**Maximum zone-centre phonon frequency without LO shift, elastic constant C13 and formation energy of crystals of four elements**

Below are maximum zone-centre phonon frequency without LO shift, elastic constant C13 and formation energy of 17 crystals of four elements. All values were calculated with PET-OMat-S in UPET 0.3.1.

```
crystal      structure  max. phonon at Γ, no LO shift (cm⁻¹)  C13 (GPa)  formation energy (eV/atom)
KBa2PCl2         P-6m2                                308.39       6.05                     -1.7688
Zr2Hf2CN3          R3m                                595.52     151.45                     -1.6317
ZrHf2CN2         P-3m1                                600.71     153.52                     -1.5827
Y2MgSnS6         P-6m2                                371.33      54.99                     -1.2787
ZrTiSiN            R3m                                524.19     117.36                     -1.0868
TiTaMoP3          P3m1                                413.06     132.70                     -0.8835
TiAlCoPt          P4mm                                347.95     139.11                     -0.7036
MgSi2GeN4          I-4                                869.78     135.13                     -0.6879
TaWMoP3           P3m1                                429.68     145.56                     -0.6576
Al6Co3AgIr2      P-3m1                                334.83     102.80                     -0.5777
Pb8Te3Se4S        P3m1                                201.68      10.48                     -0.4080
ZnInAsTe           R3m                                213.17      22.25                     -0.3460
Ta4V6GaSi        P-3m1                                404.50     141.40                     -0.2551
Mg4SiSn3As8       P3m1                                388.48      23.98                     -0.2324
ZrInCuBi        P4/nmm                                173.38      69.44                     -0.1107
Mg2BiSbN4        I-4m2                                436.45      89.84                      0.0554
GaTlCo4Re2        R-3m                                282.64     123.87                      0.3463
```

A higher elastic constant C13 generally goes with a higher maximum zone-centre phonon frequency without LO shift here, though not in every case. One exception: the elastic constant C13 of TiAlCoPt is higher than that of Mg2BiSbN4, 139.11 GPa against 89.84 GPa, yet its maximum zone-centre phonon frequency without LO shift, 347.95 cm⁻¹, is lower than 436.45 cm⁻¹. With elastic constant C13 at 132.70 GPa for TiTaMoP3 and 135.13 GPa for MgSi2GeN4, maximum zone-centre phonon frequency without LO shift still separates them: 413.06 cm⁻¹ and 869.78 cm⁻¹.